**Comparing lattice parameter c, maximum zone-centre phonon frequency without LO shift and minimum optical phonon frequency in crystals of space group Cc that contain sulfur**

The table below lists the lattice parameter c, maximum zone-centre phonon frequency without LO shift and minimum optical phonon frequency of 6 crystals of space group Cc that contain sulfur. All values were calculated with r2SCAN in the unnamed plane-wave code.

```
crystal,c (Å),"max. phonon at Γ, no LO shift (cm⁻¹)",min. optical phonon at Γ (cm⁻¹)
Ga2S3,7.0593,404.95,73.90
Ga2TeSeS,7.2162,354.23,49.26
Sb2TeSeS,7.9975,317.47,28.81
Al2S3,7.0358,507.65,87.64
Al2TeSeS,7.2020,458.71,54.34
Ca2MgS3,7.3198,314.35,53.62
```

Among these crystals, the lattice parameter c is largest for Sb2TeSeS, where it reaches 7.9975 Å. It is smallest for Al2S3, at 7.0358 Å. There is a tendency in the table: where the minimum optical phonon frequency is higher, the lattice parameter c is usually smaller. It is a tendency, not a strict law, so some crystals may not follow it. We can see an exception when we compare Ca2MgS3 with Ga2TeSeS. Ca2MgS3 has the higher minimum optical phonon frequency (53.62 cm⁻¹ against 49.26 cm⁻¹), and yet its lattice parameter c of 7.3198 Å is larger than the 7.2162 Å of Ga2TeSeS. If we pick out the 3 crystals that contain selenium, their mean lattice parameter c comes to 7.4719 Å. The others have a mean lattice parameter c of 7.1383 Å.